Below are 6 crystals of space group P3m1, each with its elastic constant C12, heat capacity at 300 K and c-axis thermal expansion coefficient at 300 K as calculated with PET-OMAD-S in UPET 0.3.1.

```
crystal     C12 (GPa)  isobaric heat capacity at 300 K (J/(K·mol of atoms))  c-axis thermal expansion coefficient at 300 K (×10⁻⁶/K)
Zn2CdTeSe2      37.77                                                  24.1                                                      8.1
AlInSbP         44.15                                                  22.8                                                      3.1
GaIn2P3         45.01                                                  22.5                                                      5.9
ZnBeS2          57.72                                                  20.7                                                      6.1
BaGaSnH         24.30                                                  20.5                                                     23.8
InBPN           72.78                                                  17.8                                                      0.5
```

Of all entries, InBPN reaches the highest elastic constant C12 (72.78 GPa), while BaGaSnH shows the lowest (24.30 GPa). In general, the c-axis thermal expansion coefficient at 300 K falls as the elastic constant C12 rises, although not in every case. The tendency does not hold between ZnBeS2 and AlInSbP: the elastic constant C12 is 57.72 GPa for ZnBeS2 and 44.15 GPa for AlInSbP, but the c-axis thermal expansion coefficient at 300 K is 6.1 ×10⁻⁶/K for ZnBeS2 and 3.1 ×10⁻⁶/K for AlInSbP, so ZnBeS2 has the larger c-axis thermal expansion coefficient at 300 K.